## Band gaps of crystals that contain cadmium

Calculations with G0W0@PBEsol in VASP 6.6.1 gave band gaps for 11 crystals that contain cadmium, as tabulated below. The calculations used structures previously relaxed with PBEsol. Unlike the other columns, mean atomic mass follows from the formula alone.

```
crystal,mean atomic mass (u),band gap (eV)
K2CdH4 (I4/mmm),27.8,2.36
LiCdP (half-Heusler),50.1,1.19
V2CdO6 (C2/m),34.5,3.77
CdZnS2 (P-4m2),60.5,2.36
Be3CdF8 (C2/m),24.3,8.95
Zn3CdF8 (C2/m),38.4,6.48
CdS (wurtzite),72.2,1.98
CdCN2 (R-3m),38.1,3.68
MgZnCdSe3 (P3m1),73.2,1.85
Zn3CdS4 (P3m1),54.6,2.61
CdSO4 (I-4),34.7,6.43
```

Values of band gap range from 1.19 eV for LiCdP to 8.95 eV for Be3CdF8. Mean atomic mass and band gap tend to move in opposite directions: where mean atomic mass is higher, band gap is usually smaller. Zn3CdF8 and K2CdH4 run against this tendency. Zn3CdF8 has the higher mean atomic mass, 38.4 u against 27.8 u, yet its band gap is larger: 6.48 eV against 2.36 eV. CdZnS2 and LiCdP also break the tendency. CdZnS2 has the higher mean atomic mass of the two, 60.5 u against 50.1 u, but its band gap of 2.36 eV is larger than the 1.19 eV of LiCdP.